# Elastic constant C13 and bulk modulus computed for a set of crystals of space group P-3m1

Computed values of the elastic constant C13 and bulk modulus are given for 12 crystals of space group P-3m1. We used SevenNet-0+D3(BJ) within SevenNet.

```json
[
  {"crystal": "Zr2TiVS8", "C13 (GPa)": 13.9, "bulk modulus (GPa)": 40.45},
  {"crystal": "K3NaSe2O8", "C13 (GPa)": 14.8, "bulk modulus (GPa)": 34.05},
  {"crystal": "Ca2NF", "C13 (GPa)": 14.9, "bulk modulus (GPa)": 68.19},
  {"crystal": "Ca2HN", "C13 (GPa)": 17.0, "bulk modulus (GPa)": 52.78},
  {"crystal": "CdH2O2", "C13 (GPa)": 24.1, "bulk modulus (GPa)": 48.41},
  {"crystal": "K2BaMgP2O8", "C13 (GPa)": 35.1, "bulk modulus (GPa)": 81.02},
  {"crystal": "Ba3ZrPb2O9", "C13 (GPa)": 75.8, "bulk modulus (GPa)": 115.57},
  {"crystal": "Ba3ZrSn2O9", "C13 (GPa)": 92.0, "bulk modulus (GPa)": 147.54},
  {"crystal": "ScGaCu2O4", "C13 (GPa)": 100.9, "bulk modulus (GPa)": 137.97},
  {"crystal": "AlGa2InO6", "C13 (GPa)": 123.3, "bulk modulus (GPa)": 185.55},
  {"crystal": "YGa2InO6", "C13 (GPa)": 130.8, "bulk modulus (GPa)": 165.01},
  {"crystal": "YScAl2O6", "C13 (GPa)": 144.6, "bulk modulus (GPa)": 186.00}
]
```

A higher bulk modulus usually goes with a higher elastic constant C13 in this set. An exception appears for Ca2NF and CdH2O2. Their bulk moduli are 68.19 GPa and 48.41 GPa, so the bulk modulus of Ca2NF is higher. Their elastic constants C13 are 14.9 GPa and 24.1 GPa, so the elastic constant C13 of Ca2NF is lower. The mean elastic constant C13 is 118.3 GPa over the 3 crystals that contain gallium. It is 48.0 GPa over the remaining crystals. Among these crystals, the elastic constant C13 is highest for YScAl2O6 (144.6 GPa). It is lowest for Zr2TiVS8 (13.9 GPa).